# Calculated defect formation energy and maximum gap near the Fermi level of point defects in crystals that contain aluminium

This page collects calculated defect formation energy and maximum gap near the Fermi level for 10 point defects in crystals that contain aluminium. The calculations were carried out in GPAW 26.7.0 at the r2SCAN level.

<table>
<tr><th>crystal</th><th>crystal structure</th><th>defect</th><th>defect formation energy (eV)</th><th>max. gap near the Fermi level (eV)</th></tr>
<tr><td>AlGa2SbAs2</td><td>Imm2</td><td>Al vacancy, cell of 29 atoms</td><td>2.8</td><td>0.42</td></tr>
<tr><td>GaAlAs2</td><td>Cm</td><td>As vacancy (site 4 of 4), cell of 31 atoms</td><td>4.4</td><td>1.04</td></tr>
<tr><td>Al4Sb2AsP</td><td>Pm</td><td>As-on-P antisite, cell of 32 atoms</td><td>0.0</td><td>0.90</td></tr>
<tr><td>ScAlCu2O4</td><td>P-3m1</td><td>O vacancy (next to 3 Al and 1 Cu), cell of 31 atoms</td><td>5.7</td><td>2.08</td></tr>
<tr><td>ScAl2InN4</td><td>P3m1</td><td>Sc vacancy, cell of 31 atoms</td><td>9.8</td><td>0.99</td></tr>
<tr><td>Al4GaSb5</td><td>Imm2</td><td>Ga-on-Al antisite (site 1 of 2), cell of 30 atoms</td><td>0.1</td><td>1.30</td></tr>
<tr><td>Al2InB5N8</td><td>I-4m2</td><td>Al-on-B antisite (4-fold site), cell of 32 atoms</td><td>−1.5</td><td>3.72</td></tr>
<tr><td>Al3SbAsP</td><td>P3m1</td><td>As-on-P antisite, cell of 24 atoms</td><td>0.1</td><td>0.76</td></tr>
<tr><td>AlIn3P4</td><td>P-43m</td><td>P vacancy, cell of 31 atoms</td><td>3.4</td><td>1.33</td></tr>
<tr><td>AlAs</td><td>wurtzite</td><td>As vacancy, cell of 47 atoms</td><td>4.6</td><td>1.07</td></tr>
</table>

For the Sc vacancy in ScAl2InN4, a defect formation energy of 9.8 eV is calculated, which is the highest in the table. The lowest defect formation energy is that of the Al-on-B antisite in Al2InB5N8, −1.5 eV. When the defect formation energy and the maximum gap near the Fermi level are compared across the table, no consistent relation is found. The mean defect formation energy is 0.8 eV for the 4 crystals that contain antimony and 4.4 eV for all others.

Defect energies are for neutral defects, with atoms exchanged with the pure elements.